The Fermi velocity, mean nearest-neighbour distance and density of states near the Fermi level of 6 crystals that contain germanium were computed at the optB88-vdW level with CP2K 2026.2. The table below collects the results. The column for mean atomic mass was derived from the chemical formula, not calculated.

```
crystal             mean Fermi velocity (×10⁵ m/s)  mean nearest-neighbour distance (Å)  DOS within 0.2 eV of the Fermi level (states/eV per atom)  mean atomic mass (u)
TiNbSiGe (Pmmm)                              4.697                                2.636                                                       0.60                    60
TaGeSnC (Pmm2)                               4.555                                2.261                                                       0.61                    96
Zr2SiGe (C2/m)                               3.871                                2.738                                                       0.41                    71
TaGe (zinc blende)                           3.797                                2.537                                                       0.82                   127
Ti2SiGe (C2/m)                               3.159                                2.617                                                       0.56                    49
GeSe2 (CdI2 type)                            2.991                                2.625                                                       0.31                    77
```

Crystals with a larger mean nearest-neighbour distance mostly had a lower density of states near the Fermi level. TiNbSiGe and Ti2SiGe did not follow this tendency. TiNbSiGe had the larger mean nearest-neighbour distance of the two (2.636 Å against 2.617 Å), but its density of states near the Fermi level of 0.60 states/eV per atom was higher than the 0.56 states/eV per atom of Ti2SiGe. Zr2SiGe had the largest mean nearest-neighbour distance in the table (2.738 Å), and TaGeSnC had the smallest mean nearest-neighbour distance (2.261 Å).